Using GPAW 26.7.0 with HSE06@PBE, we calculated the electron affinity, ionisation energy and minimum direct gap for 12 sheets that contain arsenic. The table shows what came out. The calculations start from structures that had already been relaxed with PBE+D3(BJ).

| crystal | form | electron affinity (eV) | ionisation energy (eV) | minimum direct gap (eV) |
|---|---|---|---|---|
| BiAsN2F2 | 2 layers | 3.4 | 6.688 | 3.3 |
| GeAsSe | single layer | 3.4 | 6.186 | 2.8 |
| AsPS3 | 2 layers | 3.6 | 6.275 | 3.1 |
| Cd2AsI | single layer | 3.6 | 4.607 | 1.0 |
| SbAsI6 | single layer | 3.7 | 6.388 | 2.8 |
| As2Se3 | 3 layers | 3.8 | 5.465 | 1.8 |
| AsPO4 | single layer | 3.9 | 10.032 | 6.2 |
| SbAsTe2Se | single layer | 3.9 | 4.963 | 1.2 |
| As2Te3 | 4 layers | 4.2 | 4.905 | 0.8 |
| As4Se3S3 | single layer | 4.2 | 5.622 | 1.5 |
| Bi2SbAsTe5Se | single layer | 4.3 | 5.188 | 1.2 |
| CaAsTe3 | 3 layers | 4.6 | 5.796 | 1.2 |

The largest minimum direct gap belongs to AsPO4 (6.2 eV). The smallest minimum direct gap belongs to As2Te3 (0.8 eV). As a rule of thumb for this table, the minimum direct gap is larger in crystals whose ionisation energy is higher. CaAsTe3 and As2Se3 go against this. Although CaAsTe3 has the higher ionisation energy of the two, 5.796 eV against 5.465 eV, its minimum direct gap is smaller, 1.2 eV against 1.8 eV. Averaged over the 4 crystals that contain tellurium, the minimum direct gap is 1.1 eV. For the rest it is 2.8 eV.